Results for crystals of space group I-4: minimum optical phonon frequency, minimum direct gap and mean nearest-neighbour distance

The table below lists the minimum optical phonon frequency, minimum direct gap and mean nearest-neighbour distance of 12 crystals of space group I-4. All values were calculated with r2SCAN in the unnamed plane-wave code.

| crystal | min. optical phonon at Γ (cm⁻¹) | minimum direct gap (eV) | mean nearest-neighbour distance (Å) |
|---|---|---|---|
| BPO4 | 238.28 | 8.5 | 1.474 |
| BeSO4 | 183.18 | 8.1 | 1.497 |
| HfTiGe2O8 | 150.65 | 3.1 | 1.820 |
| Na2CuPS4 | 54.07 | 2.5 | 2.296 |
| Si4GeC5 | 287.22 | 2.4 | 1.893 |
| BeCd4Se5 | 52.42 | 1.5 | 2.451 |
| InAgGeSe4 | 45.80 | 1.4 | 2.455 |
| NaGa2AgTe4 | 27.10 | 1.2 | 2.702 |
| CaCdSn2P4 | 63.30 | 1.1 | 2.563 |
| Zn2SiGeAs4 | 77.94 | 1.1 | 2.398 |
| AlGaCu2Se4 | 65.10 | 1.0 | 2.412 |
| GaCuHg2S4 | 35.51 | 0.2 | 2.363 |

Of all crystals in the table, NaGa2AgTe4 has the largest mean nearest-neighbour distance, at 2.702 Å. The smallest mean nearest-neighbour distance belongs to BPO4, at 1.474 Å. Where the minimum optical phonon frequency is higher, the mean nearest-neighbour distance is usually smaller. Compare CaCdSn2P4 with GaCuHg2S4. The minimum optical phonon frequency is 63.30 cm⁻¹ for CaCdSn2P4 and 35.51 cm⁻¹ for GaCuHg2S4. The mean nearest-neighbour distance, however, is 2.563 Å for CaCdSn2P4 and 2.363 Å for GaCuHg2S4, so it is larger for CaCdSn2P4.

The calculations leave open whether each of these crystals can be made. Some exist only as proposals on paper.